Results on formation energies for crystals of space group P2_1/m

For 15 crystals of space group P2_1/m, formation energies were calculated with CP2K at the PBE level, and the results are collected below. The column of mean atomic masses follows from each formula and needs no calculation.

```
crystal     formation energy (eV/atom)  mean atomic mass (u)
Nb2Se3                         −0.8573                 84.55
NbWSi4                         −0.3683                 64.85
Ni3IrGe4                       −0.2902                 82.35
Ti2NiPtSi2                     −0.9243                 67.61
Si2GeP4                         0.1408                 36.10
ZrGeO4                         −2.4055                 37.98
Cs6InAs3                       −0.3619                113.70
ZrTiO4                         −3.1723                 33.85
ZrTiSe4                        −1.1310                 75.83
YSc2N3                         −1.8838                 36.81
LaBO3                          −3.0227                 39.54
KPH2                           −0.2877                 18.02
HfSnO4                         −2.4537                 60.20
LaHO2                          −2.5538                 42.98
ZrTiS4                         −1.3793                 44.56
```

For formation energy, the range runs from −3.1723 eV/atom for ZrTiO4 up to 0.1408 eV/atom for Si2GeP4. Across these crystals, formation energy does not follow mean atomic mass in any obvious way.